The values of minimum direct gaps in the table come from mBJ calculations in VASP on 11 crystals that contain magnesium. The crystal structures stem from an earlier PBE relaxation. The mean atomic mass does not come from the calculations but follows from the formula.

| crystal | structure | mean atomic mass (u) | minimum direct gap (eV) |
|---|---|---|---|
| LaMgScO4 | I4mm | 39 | 4.10 |
| MgHgSe2 | P3m1 | 96 | 1.12 |
| MgTa2SnO8 | Amm2 | 53 | 3.61 |
| Mg2Cd3Te4Se | R3m | 98 | 1.61 |
| MgTiO3 | R-3 | 24 | 4.51 |
| Mg3As2O8 | P2_1/c | 27 | 6.13 |
| MgZn2CdTe4 | Pm | 97 | 2.24 |
| Mg2Zn3O5 | Imm2 | 32 | 3.34 |
| MgSiN2 | P3m1 | 20 | 2.33 |
| Mg2TeS | P-4m2 | 52 | 2.85 |
| MgO | rock salt | 20 | 6.48 |

- At 6.48 eV, the minimum direct gap of MgO exceeds that of every other crystal here, and at 1.12 eV, the minimum direct gap of MgHgSe2 falls below all the rest.
- A higher mean atomic mass tends to go with a smaller minimum direct gap in this set.
- One exception involves LaMgScO4 and MgSiN2. The mean atomic mass of LaMgScO4 is higher (39 u against 20 u), but its minimum direct gap is larger (4.10 eV against 2.33 eV).
- The 6 crystals that contain oxygen have a mean minimum direct gap of 4.70 eV, the others one of 2.03 eV.